Calculations with PET-MAD-S 1.6 in UPET 0.3.1 gave bulk modulus, Young's modulus and volume per atom for 19 crystals that contain yttrium. The results are listed below. The column for mean atomic mass is not a result of the calculations. It is taken from the formula.

```
crystal             bulk modulus (GPa)  mean atomic mass (u)  Young's modulus (GPa)  volume per atom (Å³)
YRe2GeC (Cmcm)                  190.20                 109.2                    183                  15.9
Y4Te2Se (R-3m)                   56.68                  98.5                     75                  29.2
Ba4Y2ScInSe10 (Cm)               35.03                  93.1                     52                  29.9
Y4PSe3 (Pm-3m)                   74.26                  77.9                     86                  23.6
YMgAg (P6_3/mmc)                 52.87                  73.7                     49                  23.2
YSc3Cu4 (Im-3m)                  79.72                  59.7                    102                  18.0
RbY2CuS4 (Cmcm)                  56.80                  56.9                     88                  23.5
YNbCu2Si4 (P4mm)                118.87                  52.7                    193                  15.8
YN (P6_3/mmc)                   124.35                  51.5                    148                  17.2
YSc2In3N6 (P3m1)                180.86                  50.6                    274                  12.4
Y2ScInN4 (I-4m2)                174.49                  49.2                    278                  13.4
YGaN2 (P4/mmm)                  178.68                  46.7                    293                  12.5
YSc2P3 (P4/mmm)                  91.21                  45.3                    165                  20.3
YSc2InN4 (P4mm)                 168.87                  43.7                    290                  12.6
YScN2 (Cm)                      161.05                  40.5                    312                  13.0
YSc4InN6 (C2/m)                 181.74                  39.0                    314                  12.1
YSc2N3 (P4/mmm)                 168.09                  36.8                    334                  12.5
YSc3AlN5 (R3m)                  193.10                  32.1                    343                  11.3
YScF6 (Fm-3m)                    86.07                  31.0                     92                  18.4
```

The bulk modulus is highest for YSc3AlN5 (193.10 GPa) and lowest for Ba4Y2ScInSe10 (35.03 GPa). Where the volume per atom is larger, the bulk modulus is mostly lower. YRe2GeC does not follow this. Its volume per atom is larger than that of YSc2N3, 15.9 Å³ against 12.5 Å³. Yet its bulk modulus is higher: 190.20 GPa against 168.09 GPa. Compare YRe2GeC and YNbCu2Si4. The volume per atom is 15.9 Å³ and 15.8 Å³, nearly equal. The bulk modulus is 190.20 GPa and 118.87 GPa, clearly different.